# Density and volume per atom in crystals of four elements, calculated values

The table lists 16 crystals of four elements. For each crystal it gives the density and volume per atom. All values were calculated with PBEsol in VASP 6.6.1.

| crystal | structure | density (g/cm³) | volume per atom (Å³) |
|---|---|---|---|
| MnCoNiPd | Pmmm | 9.68 | 11.97 |
| YAlInN3 | P4mm | 6.25 | 12.07 |
| Nb5V2C3N4 | Imm2 | 7.67 | 10.19 |
| ZrIr6Si3Ge3 | P-6m2 | 13.01 | 15.19 |
| Sc2AlInO6 | R3 | 4.95 | 11.00 |
| Ti6AlInC2 | P4/mmm | 5.19 | 14.49 |
| NaLiTa2Se6 | Cmmm | 6.31 | 22.77 |
| InBSbP | Pmm2 | 5.46 | 21.18 |
| ZrTi2VGe4 | Pmmm | 6.89 | 15.92 |
| NaLaZr2O6 | Pmm2 | 5.26 | 13.91 |
| Cs2CuBiI6 | P4/mmm | 5.25 | 41.15 |
| Ta2Mo2Si5Ge3 | Amm2 | 8.74 | 14.44 |
| HfTiNi2Si2 | P-4m2 | 7.47 | 14.82 |
| ZrHfTi2O8 | P2_1 | 6.10 | 11.19 |
| MgZn3Ge4Te12 | Pm | 6.05 | 28.04 |
| In2SiGeO7 | Cm | 5.35 | 12.48 |

In this table, the volume per atom and the density show no clear relation. We use density = 1.6605 × (mean atomic mass in u) / (volume per atom in Å³). The result is in g/cm³. 4 crystals contain silicon. Their mean density is 8.64 g/cm³. The mean for the others is 6.25 g/cm³.